For this exercise we take 15 crystals of space group P-6m2 and tabulate their density and volume per atom, values that were calculated with vdW-DF-cx using SIESTA 5.4.2. The mean atomic mass is fixed by the formula, so it is not among the calculated results.

| crystal | density (g/cm³) | volume per atom (Å³) | mean atomic mass (u) |
|---|---|---|---|
| GaInTe2 | 5.532 | 33.00 | 109.94 |
| AlBP2 | 1.788 | 23.16 | 24.93 |
| VInP2Cl2 | 3.808 | 21.70 | 49.77 |
| Pd2SnBi | 10.408 | 21.56 | 135.13 |
| Si2GeC | 2.877 | 20.32 | 35.20 |
| NbPBr | 5.732 | 19.68 | 67.93 |
| ZrTiGe2 | 6.281 | 18.79 | 71.09 |
| Ti3MoS8 | 3.728 | 18.41 | 41.34 |
| NbWMo2S8 | 5.601 | 17.91 | 60.43 |
| NbReMo2S8 | 5.649 | 17.82 | 60.62 |
| GeSiC2 | 3.445 | 15.03 | 31.18 |
| WMoN2Cl2 | 7.725 | 13.57 | 63.12 |
| BSbN2 | 5.425 | 12.29 | 40.15 |
| TaMo5N6 | 10.123 | 10.18 | 62.06 |
| TaV5N6 | 8.061 | 8.92 | 43.31 |

Of all the crystals in the table, Pd2SnBi has the highest density, 10.408 g/cm³, and AlBP2 the lowest, 1.788 g/cm³. If we order the crystals by mean atomic mass, the density mostly increases along the list, so a higher mean atomic mass tends to come with a higher density. GaInTe2 and TaV5N6 go against this tendency. GaInTe2 has the higher mean atomic mass (109.94 u against 43.31 u), yet its density is lower: 5.532 g/cm³ against 8.061 g/cm³. Comparing the volumes per atom settles the question. For GaInTe2 it is 33.00 Å³, for TaV5N6 it is 8.92 Å³. Density is the mean atomic mass divided by this volume, so although the atoms of GaInTe2 are heavier, the greater room they occupy makes GaInTe2 the less dense of the two. Taking the 4 crystals that contain nitrogen as one group, we find a mean density of 7.833 g/cm³, and for all other crystals 4.986 g/cm³.